### Films with (100) faces that contain nitrogen: work function, surface energy and mean nearest-neighbour distance

Ran 10 films with (100) faces that contain nitrogen in the unnamed plane-wave code with r2SCAN. The table lists the resulting work function, surface energy and mean nearest-neighbour distance.

| crystal | crystal structure | film | work function (eV) | surface energy (J/m²) | mean nearest-neighbour distance (Å) |
|---|---|---|---|---|---|
| Hf4N3(100) | I4/mmm | 4.5 Å | 2.620 | 1.692 | 2.225 |
| YScInN3(100) | Imm2 | 8.4 Å | 3.692 | 2.441 | 2.206 |
| V8N(100) | P4_2/mnm | 12.9 Å | 4.767 | 2.935 | 2.200 |
| Sc3In2N5(100) | C2/m | 9.2 Å | 5.207 | 2.605 | 2.151 |
| Sc4InN5(100) | C2/m | 13.8 Å | 3.286 | 3.437 | 2.130 |
| NbW2CN2(100) | C2 | 6.1 Å | 3.375 | 3.301 | 2.076 |
| Ti3CN2(100) | C2/m | 4.5 Å | 3.740 | 3.667 | 2.064 |
| Sc4AlN5(100) | C2/m | 9.0 Å | 3.256 | 3.722 | 2.036 |
| Ti2N(100) | rutile | 5.0 Å | 3.430 | 2.870 | 2.014 |
| YAl4N5(100) | C2/m | 4.3 Å | 5.133 | 3.266 | 1.845 |

The work function of Sc3In2N5(100) is the largest here, 5.207 eV. That of Hf4N3(100) is the smallest, 2.620 eV. Checked mean nearest-neighbour distance against work function. No clear relation in this set. Close in mean nearest-neighbour distance, not in work function. YScInN3(100): 2.206 Å and 3.692 eV. V8N(100): 2.200 Å and 4.767 eV.